**Germanium-doped crystals, distance to the site's neighbours, change in volume per atom and substitution energy**

The table lists distance to the site's neighbours, change in volume per atom and substitution energy for 11 germanium-doped crystals, all computed with PBE+D3(BJ) in GPAW 26.7.0.

| crystal | crystal structure | defect | mean distance to neighbours (Å) | change in volume (%) | substitution energy (eV) |
|---|---|---|---|---|---|
| Ga4Te2SeS | P3m1 | Ge-doped, cell of 32 atoms | 2.5194 | 0.47 | 1.35 |
| Bi2Sb2Te5S | Cm | Ge-doped, cell of 30 atoms | 2.9812 | −1.46 | 0.32 |
| GaInTeSe | P-6m2 | Ge-doped, −0.5% biaxial strain in the (0001) plane, cell of 32 atoms | 2.5948 | 0.11 | 1.25 |
| Ga3InSe2S2 | P3m1 | Ge-doped, cell of 32 atoms | 2.4621 | −0.54 | 1.35 |
| VSbS4 | P-6m2 | Ge-doped, cell of 24 atoms | 2.4803 | −4.08 | −0.32 |
| SnSe2 | CdI2 type | Ge-doped, cell of 27 atoms | 2.6129 | −1.22 | 0.80 |
| Ga2SeS | P3m1 | Ge-doped, cell of 32 atoms | 2.4700 | 0.62 | 1.68 |
| As4P | Cm | Ge-doped, cell of 30 atoms | 2.5304 | −0.36 | 0.04 |
| Al4TeSeS2 | P3m1 | Ge-doped, cell of 32 atoms | 2.5191 | −0.27 | 1.58 |
| GaSe | R3m | Ge-doped, cell of 28 atoms | 2.5551 | 0.47 | 1.61 |
| Ga3Te2Se | C2/m | Ge-doped, cell of 36 atoms | 2.6179 | 0.67 | 1.21 |

Where the change in volume per atom is larger, the substitution energy is mostly higher as well. One exception is Ge-doped Ga3Te2Se. Its change in volume per atom is larger than that of Ge-doped Al4TeSeS2 (0.67 % vs −0.27 %), but its substitution energy is lower (1.21 eV vs 1.58 eV). The largest change in volume per atom belongs to Ge-doped Ga3Te2Se (0.67 %) and the smallest to Ge-doped VSbS4 (−4.08 %). All defects are in the neutral state, with energies referenced to the pure elements as the source and sink of atoms.